### Density and maximum zone-centre phonon frequency without LO shift of crystals of space group Imm2

For 15 crystals of space group Imm2, the table reports the density and maximum zone-centre phonon frequency without LO shift. These are calculated values: UPET was used with PET-OMAD-S throughout. The mean atomic mass depends only on the formula and is listed for reference, not as a calculated result.

```
crystal      density (g/cm³)  mean atomic mass (u)  max. phonon at Γ, no LO shift (cm⁻¹)
LiInB2C2                3.95                    28                                1154.4
Y2Sc4AlN7               4.87                    34                                 677.5
Si5Sn                   3.26                    43                                 487.7
Ti2WCN2                 9.13                    53                                 740.3
Ti2RuMoN2               7.79                    53                                 612.5
Ga3In2P5                4.46                    59                                 359.4
BeCd2SeS2               4.79                    63                                 501.1
AlInBAs3                4.95                    63                                 555.8
ZrTaNbN3               10.33                    68                                 610.7
Al2InSbAs2              4.62                    73                                 339.0
Ga3Sb2P                 5.29                    81                                 340.2
Al2InSb3                4.80                    89                                 304.3
Cd3TeSeS                5.53                    96                                 246.6
Mg2PbTe2Se              4.69                    98                                 263.6
GeBi2Te2Se2             7.15                   129                                 175.8
```

In most cases, a crystal whose maximum zone-centre phonon frequency without LO shift is higher has a mean atomic mass that is lower, although there are exceptions. Not every pair follows the trend. ZrTaNbN3, whose maximum zone-centre phonon frequency without LO shift is higher than that of Si5Sn (610.7 cm⁻¹ versus 487.7 cm⁻¹), has a mean atomic mass of 68 u, which is higher than the 43 u found for Si5Sn. The 3 crystals that contain tellurium have a mean maximum zone-centre phonon frequency without LO shift of 228.7 cm⁻¹, and the others one of 556.9 cm⁻¹.